Set: 10 crystals of two elements. Quantities: effective hole mass, minimum optical phonon frequency and volume per atom. Source: HSE06+D3 calculations in VASP. The mean atomic mass is not a calculated result. It follows from the formula.

```
crystal	hole mass (mₑ)	min. optical phonon at Γ (cm⁻¹)	mean atomic mass (u)	volume per atom (Å³)
Te2C (Pnma)	0.74	10	89.07	38.1
Bi2Te3 (R-3m)	0.16	38	160.15	34.5
SnS2 (CdI2 type)	0.55	206	60.94	23.4
HfS2 (CdI2 type)	0.80	159	80.87	22.7
MoSe2 (R3m)	0.88	178	84.63	20.1
HgF (I4/mmm)	2.73	36	109.79	19.2
SO2 (Aea2)	2.06	51	21.35	19.0
PtS2 (CdI2 type)	1.18	327	86.40	18.5
SiS2 (CdI2 type)	0.46	242	30.74	18.3
WS2 (R3m)	0.65	310	82.65	18.0
```

A larger volume per atom usually goes with a lower minimum optical phonon frequency in this table. The trend fails for SnS2 against HgF. Volume per atom: 23.4 Å³ and 19.2 Å³. Minimum optical phonon frequency: 206 cm⁻¹ and 36 cm⁻¹. The minimum optical phonon frequency of SnS2 is higher despite the larger volume per atom. Among the 6 crystals that contain sulfur, the mean minimum optical phonon frequency is 216 cm⁻¹. Among the others it is 66 cm⁻¹. The minimum optical phonon frequency is highest for PtS2 and lowest for Te2C. The two values are 327 cm⁻¹ and 10 cm⁻¹.